Calculated lattice parameter a, density and band gap, crystals of space group Fd-3m

This table holds lattice parameter a, density and band gap of 7 crystals of space group Fd-3m. None of it is measured. I calculated everything with AM05 in SIESTA 5.4.2. The mean atomic mass is not computed. I derived it from the formula.

| crystal | mean atomic mass (u) | a (Å) | density (g/cm³) | band gap (eV) |
|---|---|---|---|---|
| AlH3 | 7.50 | 9.14 | 1.0 | 2.7 |
| LiAl | 16.96 | 6.33 | 1.8 | 0.0 |
| GeO2 | 34.88 | 8.02 | 2.7 | 2.1 |
| Si3N4 | 20.04 | 7.76 | 4.0 | 3.2 |
| LiGa | 38.33 | 6.19 | 4.3 | 0.0 |
| LiCd | 59.67 | 6.61 | 5.5 | 0.0 |
| LiTl | 105.66 | 7.07 | 8.0 | 0.0 |

Where the density is higher, the mean atomic mass is mostly higher as well. Compare Si3N4 and GeO2. The density of Si3N4 is higher (4.0 g/cm³ against 2.7 g/cm³), but its mean atomic mass, 20.04 u, is lower than that of GeO2, 34.88 u. Why is GeO2 less dense than Si3N4 despite heavier atoms? Density is mean atomic mass divided by volume per atom, and each atom of GeO2 occupies more space: 21.498 Å³ against 8.347 Å³. Averaged over the 4 crystals that contain lithium, the density is 4.9 g/cm³. For the others it is 2.6 g/cm³. Of all entries, LiTl has the highest density (8.0 g/cm³) and AlH3 the lowest (1.0 g/cm³).